**Computed maximum atomic spin moments for a set of crystals that contain manganese**

The following table gives calculated values for the maximum atomic spin moments of 11 crystals that contain manganese. The calculations were carried out in Quantum ESPRESSO with PBEsol. The mean atomic mass is included for comparison. It is fixed by the formula and is not a computed result.

```
crystal             mean atomic mass (u)  max. spin moment of an atom (μB)
Mn3Al2Co3N2 (Pmmm)                  42.4                               0.8
MnAlSi (P4/nmm)                     36.7                               1.6
MnFeMo4B4 (P4/m)                    53.8                               1.8
Mn4ZnCuO8 (F-43m)                   34.0                               1.9
Li2MnF6 (Cmmm)                      20.3                               2.3
Mn3TlAuO8 (Cm)                      53.4                               2.3
MnCoCuPt (Pmmm)                     93.1                               3.2
Mn2Co3Au3 (P-4m2)                  109.7                               3.6
Mn2NiSe2S (P3m1)                    59.8                               3.7
MnZnSe2 (P3m1)                      69.6                               4.2
MnZnTe2 (R3m)                       93.9                               4.2
```

Of the crystals in the table, 3 contain zinc. Their mean maximum atomic spin moment is 3.4 μB, whereas the remaining crystals have a mean of 2.4 μB. There is a general tendency for the mean atomic mass to be higher where the maximum atomic spin moment is larger. The tendency does not hold for every pair. Compare Li2MnF6 and Mn3Al2Co3N2: Li2MnF6 has the larger maximum atomic spin moment (2.3 μB against 0.8 μB), while its mean atomic mass is lower (20.3 u against 42.4 u). A further exception concerns MnZnSe2 and Mn2Co3Au3: MnZnSe2 has the larger maximum atomic spin moment (4.2 μB against 3.6 μB), yet its mean atomic mass is lower than that of Mn2Co3Au3 (69.6 u against 109.7 u).